Elastic constant C11, volume per atom and elastic constant C12 for a set of crystals of space group P3m1

The following values of elastic constant C11, volume per atom and elastic constant C12 were calculated for 11 crystals of space group P3m1 with PET-OMat-S, using UPET.

```
crystal	C11 (GPa)	volume per atom (Å³)	C12 (GPa)
CuAuI2	44.66	31.2	27.41
Ge11Pb5	70.72	29.9	30.47
CdCuS2	78.29	21.5	52.46
Zn4Hg2SeS5	86.00	22.9	42.81
AlBiAsP	86.00	28.3	30.98
ZnCuSeS	92.20	20.5	56.19
Ge7C	121.06	20.9	44.84
ScAl4BN6	164.27	10.5	274.32
Y2AlInN4	166.73	15.9	95.74
NiPd	279.16	13.2	136.21
Zr3HfNb2N6	404.37	11.7	159.47
```

Of the crystals listed, CuAuI2 has the largest volume per atom (31.2 Å³) and ScAl4BN6 the smallest volume per atom (10.5 Å³). Across the table, the volume per atom generally falls as the elastic constant C12 rises. The tendency does not hold for CdCuS2 and Ge7C. Although CdCuS2 has the higher elastic constant C12, 52.46 GPa compared with 44.84 GPa, its volume per atom of 21.5 Å³ is larger than the 20.9 Å³ of Ge7C. For the 3 crystals that contain nitrogen, the mean volume per atom is 12.7 Å³. For the remaining crystals it is 23.6 Å³. Calculations of this kind say nothing about whether each of these crystals can be prepared. Several are hypothetical.